### Degree of spin polarisation near the Fermi level and mean nearest-neighbour distance of crystals that contain carbon

Each row gives one of 12 crystals that contain carbon. The columns hold the degree of spin polarisation near the Fermi level and mean nearest-neighbour distance, as calculated with rev-vdW-DF2 in VASP.

| crystal | degree of spin polarisation (%) | mean nearest-neighbour distance (Å) |
|---|---|---|
| FePbCO2 (P4/mmm) | 35 | 2.08 |
| TiSi3SnC3 (P3m1) | 30 | 2.03 |
| BaFeCO2 (P4/mmm) | 7 | 2.13 |
| CaFeCO2 (P4/mmm) | 8 | 2.03 |
| FeC2S2N2 (C2/m) | 86 | 1.42 |
| TiSiSnC (Pmm2) | 6 | 2.14 |
| AlFe3C (Pm-3m) | 54 | 2.02 |
| SrFeCO2 (P4/mmm) | 4 | 2.07 |
| Ti2Si3Sn2C3 (P3m1) | 14 | 2.11 |
| TiSnPbC (P3m1) | 7 | 2.40 |
| V2Si3Sn2C3 (P3m1) | 11 | 2.09 |
| VSi3C4 (P3m1) | 24 | 1.90 |

Crystals with a higher degree of spin polarisation near the Fermi level mostly have a smaller mean nearest-neighbour distance. The tendency has exceptions. Ti2Si3Sn2C3 and SrFeCO2 do not fit the tendency. The degree of spin polarisation near the Fermi level is 14 % for Ti2Si3Sn2C3 and 4 % for SrFeCO2. The mean nearest-neighbour distance is 2.11 Å for Ti2Si3Sn2C3 and 2.07 Å for SrFeCO2, so the mean nearest-neighbour distance of Ti2Si3Sn2C3 is larger. The degree of spin polarisation near the Fermi level is highest for FeC2S2N2, with 86 %. It is lowest for SrFeCO2, with 4 %. In the series CaFeCO2 8 %, SrFeCO2 4 %, BaFeCO2 7 %, one element moves down its group of the periodic table. The degree of spin polarisation near the Fermi level does not change in one direction throughout.

Calculations of this kind do not show whether all of these crystals can be made. Some exist only on paper.